**Calculated formation energy and minimum direct gap of crystals of space group Cm**

VASP calculations at the PBE level were carried out for 18 crystals of space group Cm, and the resulting formation energy and minimum direct gap are tabulated below.

| crystal | formation energy (eV/atom) | minimum direct gap (eV) |
|---|---|---|
| Zr2HfGeO8 | -2.970 | 3.700 |
| Lu4Se3O3 | -2.691 | 1.765 |
| NaZr2HO5 | -2.643 | 3.284 |
| MgSn5O6 | -1.452 | 1.675 |
| Mg2ZnCdS4 | -1.057 | 2.235 |
| Zn3SeS2 | -0.759 | 1.622 |
| Zn2Cd3TeSe4 | -0.602 | 0.579 |
| Zn2Cd2HgS5 | -0.584 | 0.874 |
| Li4SiGeTe6 | -0.524 | 1.035 |
| ZnCd6Te6Se | -0.476 | 0.543 |
| Al2Ga4As3P3 | -0.427 | 0.976 |
| Al12Sb3As8P | -0.396 | 1.340 |
| CdHgS2 | -0.375 | 0.247 |
| Be3Cd5Te8 | -0.361 | 1.106 |
| Ge2BiSbTeSe4 | -0.206 | 0.299 |
| Ge5SnTe4Se2 | -0.161 | 0.622 |
| Si9Ge | 0.006 | 0.940 |
| Si3Ge5 | 0.033 | 0.207 |

The largest minimum direct gap in the table is found for Zr2HfGeO8 (3.700 eV), the smallest for Si3Ge5 (0.207 eV). Crystals with a higher formation energy tend to have a smaller minimum direct gap. This tendency is not followed by Be3Cd5Te8 and Zn2Cd3TeSe4. Although Be3Cd5Te8 has the higher formation energy (-0.361 eV/atom against -0.602 eV/atom), its minimum direct gap is larger (1.106 eV against 0.579 eV). Al12Sb3As8P and Zn2Cd2HgS5 also depart from the tendency. Although a higher formation energy is found for Al12Sb3As8P (-0.396 eV/atom against -0.584 eV/atom), its minimum direct gap is larger, with 1.340 eV against 0.874 eV for Zn2Cd2HgS5.